Calculations with SCAN in VASP gave the band gaps shown below for 10 crystals of space group Cmmm. The crystal structures were relaxed beforehand with a different method, r2SCAN. Unlike the other columns, the mean atomic mass is fixed by the formula alone.

| crystal | mean atomic mass (u) | band gap (eV) |
|---|---|---|
| RbNb2O5 | 43.91 | 0.000 |
| Ti2AlCu | 46.57 | 0.000 |
| Sr2Cl2O | 52.43 | 3.846 |
| ZrHfO4 | 55.62 | 4.106 |
| NbOsO4 | 57.86 | 0.000 |
| HfNb5N6 | 60.59 | 0.000 |
| Ta2O5 | 63.13 | 2.573 |
| Sr2Br2O | 70.21 | 3.761 |
| LaNi4Pd | 80.02 | 0.000 |
| Sr2I2O | 89.01 | 2.906 |

For these crystals, the band gap is not a useful indicator of the mean atomic mass. Averaged over the 3 crystals that contain strontium, the band gap is 3.504 eV. Over the remaining crystals it is 0.954 eV. For Sr2Cl2O 3.846 eV, Sr2Br2O 3.761 eV, Sr2I2O 2.906 eV, where one element moves down its group, each step lowers the band gap.